Calculated formation energy, bulk modulus and longitudinal speed of sound for crystals that contain phosphorus

We look at 15 crystals that contain phosphorus in this table. The formation energy, bulk modulus and longitudinal speed of sound were calculated with SevenNet-l3i5, using SevenNet. The mean atomic mass is not a calculated result. It follows from the formula.

```
crystal     structure  formation energy (eV/atom)  bulk modulus (GPa)  longitudinal speed of sound (km/s)  mean atomic mass (u)
Al4PN3             Pm                     −1.0203               152.7                                 9.0                  22.6
NbP           WC type                     −1.0367               185.9                                 7.4                  61.9
NiP2             C2/c                     −0.3917               125.4                                 6.5                  40.2
Ga6PN5             Cm                     −0.3218               136.9                                 6.4                  43.3
TaWMo2P4         Pmm2                     −0.7464               231.0                                 6.1                  85.1
W3PN2           P-62c                     −0.0622               350.5                                 5.9                 101.8
Li2NbPO6           R3                     −2.1928                84.0                                 5.9                  23.4
Al8As7P          P3m1                     −0.5141                68.3                                 5.7                  48.2
Ga4In2AsP5         Cm                     −0.3343                61.7                                 5.0                  61.5
Ta2Nb3P5         C2/m                     −0.7047               145.3                                 4.8                  79.5
Ga4SbAsP2        Pmm2                     −0.3035                61.4                                 4.6                  67.2
CdP4           P2_1/c                     −0.0929                56.5                                 4.6                  47.3
AlInSbP          P3m1                     −0.2437                49.1                                 4.4                  73.6
In4As3P          Amm2                     −0.2352                49.6                                 4.0                  89.4
InTlP2            R3m                     −0.0043                44.5                                 3.8                  95.3
```

Crystals with a higher bulk modulus tend to have a higher longitudinal speed of sound as well. W3PN2 and NiP2 break the pattern. W3PN2 has the higher bulk modulus, at 350.5 GPa against 125.4 GPa. Its longitudinal speed of sound, 5.9 km/s, is lower than the 6.5 km/s of NiP2. W3PN2 has the highest bulk modulus in the table, at 350.5 GPa. InTlP2 has the lowest bulk modulus, at 44.5 GPa. The mean bulk modulus is 213.4 GPa for the 3 crystals that contain nitrogen. It is 96.9 GPa for all the others.